The following table holds the elastic constant C13, minimum optical phonon frequency and elastic constant C11 of 7 crystals that contain germanium. Each value was obtained from a PET-OMat-S calculation in UPET.

\begin{tabular}{lrrrr}
\hline
crystal & structure & C13 (GPa) & min. optical phonon at Γ (cm⁻¹) & C11 (GPa) \\
\hline
Ge5TeSe2S2 & R-3m & 41 & -122 & 85.20 \\
SrMgGe & P-6m2 & 23 & 51 & 78.40 \\
Li3Ge2 & P4/mbm & 15 & 67 & 48.35 \\
ZnSi2GeP4 & I-4 & 47 & 81 & 104.38 \\
ZnNiGe2 & P-3m1 & 49 & 91 & 127.70 \\
ZrNiGe2 & P4/nmm & 92 & 91 & 179.94 \\
MgAl2GeC & P3m1 & 55 & 155 & 109.24 \\
\hline
\end{tabular}

On the whole, the crystals with the higher elastic constant C13 are also those with the higher minimum optical phonon frequency. The tendency does not hold for Ge5TeSe2S2 and Li3Ge2. Although the elastic constant C13 is higher for Ge5TeSe2S2, at 41 GPa compared with 15 GPa, its minimum optical phonon frequency of -122 cm⁻¹ is lower than the 67 cm⁻¹ of Li3Ge2. In the table of phonon frequencies, a negative value denotes an imaginary frequency. Such a frequency shows that the structure is not stable in this form.